## Calculated minimum direct gap, ionisation energy and electron affinity of films with (110) faces

Listed are 10 films with (110) faces together with their minimum direct gap, ionisation energy and electron affinity. The values were calculated in VASP with TPSS. All structures used here were previously relaxed with PBE.

```
crystal          crystal structure                    film  minimum direct gap (eV)  ionisation energy (eV)  electron affinity (eV)
SnO2(110)                        –  7 Å, Sn at the surface                     1.76                   6.814                    5.16
HgSe(110)              zinc blende                   8.9 Å                     0.68                   5.391                    4.71
Cs2PtI2Br4(110)                  –   8 Å, I at the surface                     1.17                   5.806                    4.67
AlP(110)               zinc blende                  11.7 Å                     1.78                   5.795                    4.42
GaSb(110)              zinc blende                   8.8 Å                     0.95                   4.539                    3.98
MgSiN2(110)                  I-42d                   6.5 Å                     2.74                   5.204                    2.78
Li3Sb(110)                   Fm-3m                   9.3 Å                     1.07                   3.810                    2.74
RbAu(110)                CsCl type                  14.8 Å                     0.86                   3.465                    2.69
NbN(110)                    I4_1md                   5.1 Å                     0.33                   2.858                    2.67
Li2BrCl(110)                P4/mmm                  21.4 Å                     5.62                   6.930                    1.31
```

Of all entries, the ionisation energy is highest for Li2BrCl(110) and lowest for NbN(110), the values being 6.930 eV and 2.858 eV respectively. In general, a larger minimum direct gap goes together with a higher ionisation energy in this set, although the relation is not strict. The tendency does not hold for MgSiN2(110) and Cs2PtI2Br4(110). With a minimum direct gap of 2.74 eV, MgSiN2(110) exceeds Cs2PtI2Br4(110) (1.17 eV) in this respect, but its ionisation energy of 5.204 eV is lower than that of Cs2PtI2Br4(110), which is 5.806 eV.